## Tellurium-doped crystals: substitution energy and density of states near the Fermi level

Values of substitution energy and density of states near the Fermi level were computed with PBE+D3(BJ) in VASP 6.6.1 for 13 tellurium-doped crystals. They are listed below.

| crystal | crystal structure | defect | substitution energy (eV) | DOS within 0.4 eV of the Fermi level (states/eV per atom) |
|---|---|---|---|---|
| Sb2AsS2 | C2/m | Te-doped, cell of 30 atoms | 0.17 | 0.1 |
| TaW2MoS8 | P-6m2 | Te-doped, cell of 36 atoms | 1.65 | 0.2 |
| HfSn3Se8 | P2/m | Te-doped, cell of 24 atoms | 0.47 | 0.2 |
| NbW3S8 | Pmm2 | Te-doped, cell of 24 atoms | 1.55 | 0.3 |
| Pt2Se3S | P3m1 | Te-doped, cell of 24 atoms | 0.20 | 0.3 |
| ZrSnSe4 | P2/m | Te-doped, cell of 24 atoms | 0.50 | 0.3 |
| PtSe2 | CdI2 type | Te-doped, cell of 27 atoms | 0.10 | 0.3 |
| NbSnS4 | P-3m1 | Te-doped, cell of 24 atoms | 0.96 | 0.3 |
| VMoS4 | P-6m2 | Te-doped, cell of 24 atoms | 1.21 | 0.3 |
| NbMoSe4 | P-6m2 | Te-doped, cell of 24 atoms | 0.78 | 0.4 |
| TaAsCl | P-6m2 | Te-doped, cell of 24 atoms | 0.84 | 0.5 |
| VInP2I2 | P-6m2 | Te-doped, cell of 24 atoms | 0.98 | 0.6 |
| InAgI4 | P-3m1 | Te-doped, cell of 36 atoms | 0.42 | 0.7 |

With 1.65 eV, Te-doped TaW2MoS8 has the highest substitution energy in the table, while Te-doped PtSe2 has the lowest, 0.10 eV. Comparing the substitution energy with the density of states near the Fermi level for these crystals gives no clear relation.

The defects are neutral, and their energies are for atoms exchanged with the pure elements.